This table gathers 8 crystals with the fcc structure and gives the shear modulus, elastic constant C11, lattice parameter a and elastic constant C12 of each, as revTPSS predicts them in VASP.

```
crystal  shear modulus (GPa)  C11 (GPa)  a (Å)  C12 (GPa)
La                        16       41.1   5.17         21
Y                         24       59.4   5.02         30
Au                        30      197.8   4.09        166
Ti                        43      146.0   4.08        102
Cu                        67      222.2   3.55        156
Ni                       115      335.1   3.46        197
Rh                       179      474.5   3.80        211
Ir                       250      654.3   3.83        260
```

The highest elastic constant C12 belongs to Ir (260 GPa) and the lowest to La (21 GPa). Crystals with a higher elastic constant C12 mostly have a higher elastic constant C11 as well. The trend does not hold for Au and Cu. The elastic constant C12 of Au (166 GPa) exceeds that of Cu (156 GPa), while the elastic constant C11 of Au (197.8 GPa) is lower than the 222.2 GPa of Cu.